### Calculated density and lattice parameter a for crystals of space group Fm-3m that contain sulfur

We run PBEsol calculations in VASP 6.6.1 on 14 crystals of space group Fm-3m that contain sulfur and collect their density and lattice parameter a in the table below. The mean atomic mass in the table doesn't come from the calculations. We get it straight from the formula.

```
crystal    density (g/cm³)   a (Å)  mean atomic mass (u)
FeCo8S8                5.9  9.6144                    46
Mg3WS6                 3.5  9.4410                    45
Sr2FeMoS6              4.3  9.3136                    52
LaMgNi2S6              4.4  8.9101                    47
La2MnNiS6              5.3  9.0315                    58
La2TiPtS6              5.8  9.3623                    71
SrLaNi2S6              4.9  8.9978                    54
LaNi2PbS6              6.0  8.9849                    66
Ca2MgSO6               3.9  7.3274                    23
Co9S8                  5.8  9.6428                    46
ScTaPb2S6              6.1  9.6694                    83
AlPb2PS6               5.6  9.2188                    66
La2VMnS6               5.0  9.1533                    58
NaSr2NbS6              3.4  9.7799                    48
```

NaSr2NbS6 has the largest lattice parameter a in the table, 9.7799 Å, and Ca2MgSO6 has the smallest, 7.3274 Å. Sorting by lattice parameter a doesn't sort the crystals by density in any clear way.